### Table of films that contain phosphorus with their band gap, electron affinity and ionisation energy

Calculations with SCAN, run in VASP 6.6.1, provide the band gap, electron affinity and ionisation energy of the 9 films that contain phosphorus in the table below. PBEsol provides the relaxed crystal structures that these calculations start from.

```
crystal           crystal structure    film  band gap (eV)  electron affinity (eV)  ionisation energy (eV)
Al3Sb2P(100)                 Cmc2_1  12.5 Å          1.437                     3.9                   5.367
Al2In3SbP4(010)                  Cm   6.2 Å          0.715                     4.7                   5.446
B2PN(11-20)                    P3m1   8.6 Å          1.034                     3.8                   4.840
In3As2P(100)                   Imm2   8.5 Å          1.246                     4.0                   5.204
BiP(11-20)                      R3m   6.1 Å          0.396                     4.4                   4.766
PtP2(001)                      Pa-3  11.4 Å          0.358                     5.2                   5.600
AlIn4As3P2(100)                  C2   9.4 Å          1.118                     3.5                   4.618
AlIn2AsP2(11-20)               P3m1   4.1 Å          2.084                     3.6                   5.712
Ga3AsP2(100)                  I-4m2   5.8 Å          0.416                     5.0                   5.387
```

Crystals with a larger band gap mostly have a smaller electron affinity. The tendency does not hold for Al3Sb2P(100) and AlIn4As3P2(100). Although Al3Sb2P(100) has a larger band gap (1.437 eV against 1.118 eV), its electron affinity is larger than that of AlIn4As3P2(100) (3.9 eV against 3.5 eV). Of all entries, PtP2(001) has the largest electron affinity, at 5.2 eV, and AlIn4As3P2(100) the smallest electron affinity, at 3.5 eV.